Calculations with r2SCAN in GPAW give the degree of spin polarisation near the Fermi level and net spin moment per atom of the 12 crystals of three elements listed in the table below. A word on the structures: they were relaxed with PBEsol before the calculations reported here. One column stands apart: the mean atomic mass is fixed by the formula and is not a result of the calculations.

```
crystal       structure  degree of spin polarisation (%)  net moment per atom (μB)  mean atomic mass (u)
GaFe3Co4         P4/mmm                               61                     1.867                 59.12
Cr2SbTe           P-6m2                               42                     1.702                 88.34
In2Fe4Co           R-3m                               40                     1.648                 73.14
Mn2Co3Au3         P-4m2                               51                     1.644                109.70
InFe2Rh3          P-3m1                               68                     1.468                 89.21
NbMn2Al         Heusler                               20                     0.920                 57.44
MnAlGe           P4/nmm                               34                     0.717                 51.52
CoNiB              Ima2                               52                     0.500                 42.81
VNiSi      half-Heusler                               95                     0.331                 45.91
VPbH8              Amm2                               51                     0.278                 26.62
Co2SiGe          Pmn2_1                                3                     0.238                 54.65
Al3Co4Ge           Pmmm                               54                     0.227                 48.66
```

The net spin moment per atom spans a range from 0.227 μB for Al3Co4Ge up to 1.867 μB for GaFe3Co4. As a broad tendency, the crystals with the larger net spin moment per atom are also those with the higher mean atomic mass, but the tendency admits exceptions.

GaFe3Co4 is an exception: its net spin moment per atom is larger than that of Mn2Co3Au3 (1.867 μB against 1.644 μB), yet its mean atomic mass is lower, 59.12 u against 109.70 u. The comparison of CoNiB with Co2SiGe likewise runs against the trend. The net spin moment per atom of CoNiB is larger (0.500 μB versus 0.238 μB), but its mean atomic mass of 42.81 u is lower than the 54.65 u of Co2SiGe. Averaged over the 3 crystals that contain iron, the net spin moment per atom comes to 1.661 μB, compared with 0.729 μB for the rest. For In2Fe4Co the net spin moment per atom is 1.648 μB, for Mn2Co3Au3 it is 1.644 μB, hardly different. The mean atomic mass of the two, 73.14 u and 109.70 u, differs clearly.